For 8 crystals that contain gallium, the table gives the effective electron mass, effective hole mass and band gap. These are calculated values, obtained with MS2 in GPAW 26.7.0. Structures were relaxed with r2SCAN first, and the properties were then calculated on those fixed structures with a different method. Keep in mind that the mean atomic mass is simply worked out from the formula and is not an output of the calculations.

| crystal | structure | electron mass (mₑ) | mean atomic mass (u) | hole mass (mₑ) | band gap (eV) |
|---|---|---|---|---|---|
| GaB2SbP2 | P3m1 | 0.33 | 45.84 | 0.26 | 0.622 |
| GaBP2 | P3m1 | 0.31 | 35.62 | 0.33 | 0.773 |
| LiGaSe2 | I-42d | 0.28 | 58.65 | 0.49 | 2.692 |
| LuAlGa2Se6 | R3 | 0.12 | 81.52 | 0.77 | 0.706 |
| LuAlGa2S6 | R3 | 0.24 | 53.38 | 0.96 | 1.518 |
| Sc2GaInSe6 | R3 | 0.28 | 74.83 | 1.35 | 1.255 |
| Sc2GaInS6 | R3 | 0.50 | 46.68 | 1.75 | 1.983 |
| Sc2GaInO6 | R3 | 0.41 | 37.04 | 2.04 | 3.511 |

The effective hole mass mostly follows the band gap. Crystals whose band gap is larger generally show a larger effective hole mass. Compare LiGaSe2 with Sc2GaInSe6. The band gap is 2.692 eV for LiGaSe2 and 1.255 eV for Sc2GaInSe6, so LiGaSe2 has the larger band gap. Even so, its effective hole mass is smaller: 0.49 mₑ against 1.35 mₑ. At 2.04 mₑ, Sc2GaInO6 tops the table in effective hole mass, while GaB2SbP2 sits at the bottom with 0.26 mₑ. If you separate out the 3 crystals that contain indium, their mean effective hole mass comes to 1.71 mₑ. The remaining crystals have a mean of 0.56 mₑ.